Calculated work function and density of states near the Fermi level of films with (100) faces

The table below lists the calculated work function and density of states near the Fermi level of 10 films with (100) faces. All values were obtained with AM05 in SIESTA. Structural relaxation had been done separately, with PBE, prior to the calculations reported here.

```
crystal          crystal structure                     film  work function (eV)  DOS within 0.2 eV of the Fermi level (states/eV per atom)
Ti2SiC(100)                 P2_1/m                   14.0 Å                 3.3                                                       0.64
GaIn5Pt3(100)                I-4m2                    9.1 Å                 4.1                                                       0.45
Ni2SiGe(100)                Pmn2_1                   10.2 Å                 4.4                                                       0.39
NiSi(100)                     Pnma                   10.3 Å                 4.7                                                       0.41
TiVO4(100)                    Cmmm                    6.5 Å                 5.4                                                       0.24
Y2AlGe2Sn(100)                C2/m                   20.8 Å                 2.5                                                       0.43
Ti3Al10Ag2(100)                  –  11 Å, Ag at the surface                 4.1                                                       0.59
Ti3Al10Ru2(100)                  –  11 Å, Ru at the surface                 4.0                                                       0.72
NiPtSiGe(100)                 P2_1                    4.9 Å                 4.6                                                       0.36
ZrTiSi2(100)                Pmn2_1                    5.6 Å                 3.6                                                       0.53
```

The density of states near the Fermi level ranges from 0.24 states/eV per atom for TiVO4(100) to 0.72 states/eV per atom for Ti3Al10Ru2(100). When the crystals are compared pairwise, the one with the higher density of states near the Fermi level mostly has the smaller work function. Not every pair follows the rule. For Ti3Al10Ag2(100) the density of states near the Fermi level is 0.59 states/eV per atom and for Y2AlGe2Sn(100) it is 0.43 states/eV per atom, yet the work function of Ti3Al10Ag2(100) (4.1 eV) is larger than that of Y2AlGe2Sn(100) (2.5 eV). Crystals that contain aluminium, of which there are 3, show a mean density of states near the Fermi level of 0.58 states/eV per atom, while the other crystals average 0.43 states/eV per atom.